Here I report calculated electron affinity, minimum direct gap and ionisation energy for 10 films with (11-20) faces that contain phosphorus. All values come from WC calculations carried out in GPAW 26.7.0. For the crystal structures, I relied on a prior relaxation performed with PBEsol.

```
crystal          crystal structure                   film  electron affinity (eV)  minimum direct gap (eV)  ionisation energy (eV)
Li3AgPCl(11-20)                R3m                  7.1 Å                    2.63                     1.85                   4.409
In3SbPN(11-20)                P3m1                  8.1 Å                    4.31                     0.33                   4.530
Al2SbP(11-20)                  R3m                 10.3 Å                    4.49                     0.81                   4.865
Ga4AsPN2(11-20)                  –  7 Å, P at the surface                    4.44                     0.68                   5.095
AlBPN(11-20)                   R3m                  4.7 Å                    4.72                     0.43                   5.152
AlGaPN(11-20)                 P3m1                  7.0 Å                    4.20                     1.10                   5.295
AlIn3P4(11-20)                P3m1                 10.2 Å                    3.92                     1.53                   5.388
Al2GaP3(11-20)                P3m1                  5.8 Å                    5.20                     0.52                   5.589
AlGaInP3(11-20)               P3m1                  4.0 Å                    3.66                     2.09                   5.642
AlP(11-20)                wurtzite                  9.7 Å                    3.99                     1.84                   5.803
```

In terms of electron affinity, Al2GaP3(11-20) (5.20 eV) and Li3AgPCl(11-20) (2.63 eV) mark the two ends of the set. In general, the minimum direct gap is smaller where the electron affinity is larger, although the trend is not strict. An exception: Al2SbP(11-20) has a larger electron affinity than In3SbPN(11-20) (4.49 eV against 4.31 eV), yet its minimum direct gap of 0.81 eV is larger than the 0.33 eV of In3SbPN(11-20).